# Density of states near the Fermi level and surface energy for a set of films with (10-10) faces that contain silicon

Below you will find 8 films with (10-10) faces that contain silicon, together with their density of states near the Fermi level and surface energy. These numbers were calculated using the unnamed plane-wave code and PBE.

\begin{tabular}{lrrrr}
\hline
crystal & crystal structure & film & DOS within 0.2 eV of the Fermi level (states/eV per atom) & surface energy (J/m²) \\
\hline
PdPtSi(10-10) & P-62m & 11.2 Å & 0.284 & 1.5 \\
NiPdSi(10-10) & P-62m & 15.9 Å & 0.314 & 1.7 \\
Co2NiSi6(10-10) & P-3m1 & 6.6 Å & 0.505 & 1.8 \\
NbReSi(10-10) & P-62m & 17.9 Å & 0.560 & 2.6 \\
TiReSi(10-10) & P-62m & 7.9 Å & 0.803 & 2.7 \\
Zr3VRu3Si2(10-10) & P-62m & 11.5 Å & 0.883 & 2.5 \\
TiCoSi(10-10) & P-62m & 10.4 Å & 1.040 & 2.8 \\
Ni3W2Si(10-10) & P6\_3/mmc & 8.2 Å & 1.150 & 2.8 \\
\hline
\end{tabular}

As a rule, crystals with a higher density of states near the Fermi level also have a higher surface energy, though there are exceptions. Not every pair follows this. The surface energy of Zr3VRu3Si2(10-10) (2.5 J/m²) is lower than that of NbReSi(10-10) (2.6 J/m²), even though Zr3VRu3Si2(10-10) has a higher density of states near the Fermi level, 0.883 states/eV per atom against 0.560 states/eV per atom.